**Comparing crystals of four elements by densities of states near the Fermi level**

In this example, VASP and vdW-DF-cx were used to calculate the densities of states near the Fermi level for 14 crystals of four elements, and the results are collected in the table below. For the geometry, the structures were taken as relaxed earlier with PBE. The mean atomic mass in the table is not a calculated result. It follows directly from the chemical formula.

| crystal | structure | DOS within 0.2 eV of the Fermi level (states/eV per atom) | mean atomic mass (u) |
|---|---|---|---|
| VGaGeC | P3m1 | 0.639 | 51.3 |
| VGaSiC | P3m1 | 0.638 | 40.2 |
| VGaSnC | P3m1 | 0.623 | 62.8 |
| Zr2TiVSi4 | Pmm2 | 0.569 | 49.2 |
| TiTaNi2Si4 | P2/m | 0.523 | 57.3 |
| Zr3TaSi2Ge2 | Pm | 0.426 | 82.0 |
| CoNiRuSi6 | P3m1 | 0.369 | 43.0 |
| Co2Pd2Si3Ge | Pm | 0.344 | 60.9 |
| Ni2Pd2Si3Ge | Pm | 0.342 | 60.9 |
| Si3Ge2SnC2 | Pm | 0.258 | 46.5 |
| Pd2Ir2Si3Ge | Pm | 0.240 | 94.3 |
| ZnGeAsP | R3m | 0.224 | 61.0 |
| TaNbAsP | Imm2 | 0.180 | 94.9 |
| LiAgB2C2 | P-3m1 | 0.097 | 26.7 |

Looking down the column, VGaGeC has the highest density of states near the Fermi level in the table (0.639 states/eV per atom), while LiAgB2C2 has the lowest (0.097 states/eV per atom). A first guess might be that density of states near the Fermi level and mean atomic mass go together, but in this table they show no clear relation. Consider the series VGaSiC 0.638 states/eV per atom, VGaGeC 0.639 states/eV per atom, VGaSnC 0.623 states/eV per atom. From one crystal to the next, a single element is replaced by the one below it in the same group, yet the density of states near the Fermi level follows no single direction.